Table: Fermi velocities of crystals of two elements

We look at 7 crystals of two elements. Their Fermi velocities were calculated with PBEsol. The code was FLEUR. These calculations start from structures relaxed with r2SCAN. The mean atomic mass does not depend on the method. It follows from the formula.

```
crystal  structure  mean atomic mass (u)  mean Fermi velocity (×10⁵ m/s)
NbRu        P4/mmm                 96.99                           4.532
NbRh        P4/mmm                 97.91                           6.031
RuW         P4/nmm                142.45                           3.983
PbSe     CsCl type                143.09                           4.590
Pt2Mo         Immm                162.04                           5.206
HgTe     rock salt                164.09                           8.044
BiSb     CsCl type                165.37                          12.777
```

BiSb has the highest Fermi velocity, at 12.777 ×10⁵ m/s. RuW has the lowest, at 3.983 ×10⁵ m/s. Sort the crystals by mean atomic mass. The Fermi velocity then mostly rises along the list. So a higher mean atomic mass tends to go with a higher Fermi velocity.

Compare PbSe with NbRh. PbSe has the higher mean atomic mass: 143.09 u against 97.91 u. Its Fermi velocity is lower, though: 4.590 ×10⁵ m/s against 6.031 ×10⁵ m/s. HgTe and BiSb have nearly the same mean atomic mass: 164.09 u and 165.37 u. Their Fermi velocity differs clearly: 8.044 ×10⁵ m/s against 12.777 ×10⁵ m/s.